Table of mean nearest-neighbour distance, band gap, lattice parameter c and density for crystals with the wurtzite structure

For 15 crystals with the wurtzite structure, the table gives the mean nearest-neighbour distance, band gap, lattice parameter c and density as calculated with PBE+D3 in GPAW.

```
crystal  mean nearest-neighbour distance (Å)  band gap (eV)  c (Å)  density (g/cm³)
AlN                                     1.90            4.1   5.01            3.222
ZnS                                     2.33            2.2   6.24            4.149
InN                                     2.17            0.0   5.75            6.804
InAs                                    2.65            0.0   7.10            5.489
GaAs                                    2.48            0.3   6.66            5.112
GaN                                     1.98            1.7   5.27            5.805
CdS                                     2.53            1.2   6.74            4.802
ZnTe                                    2.64            1.3   7.08            5.661
ZnSe                                    2.45            1.4   6.56            5.291
ZnO                                     1.99            0.8   5.27            5.547
CdTe                                    2.82            0.8   7.54            5.782
BN                                      1.56            5.2   4.21            3.486
AlAs                                    2.47            1.7   6.62            3.651
CdSe                                    2.64            0.6   7.05            5.600
AlP                                     2.37            2.0   6.36            2.335
```

Crystals with a larger band gap mostly have a lower density. An exception: GaN, with a larger band gap than GaAs (1.7 eV against 0.3 eV), has a density of 5.805 g/cm³, which is higher than the 5.112 g/cm³ of GaAs. CdTe and InAs deviate too: the larger band gap belongs to CdTe (0.8 eV, against 0.0 eV for InAs), but so does the higher density (5.782 g/cm³, against 5.489 g/cm³). Highest value of density: InN, 6.804 g/cm³. Lowest value: AlP, 2.335 g/cm³.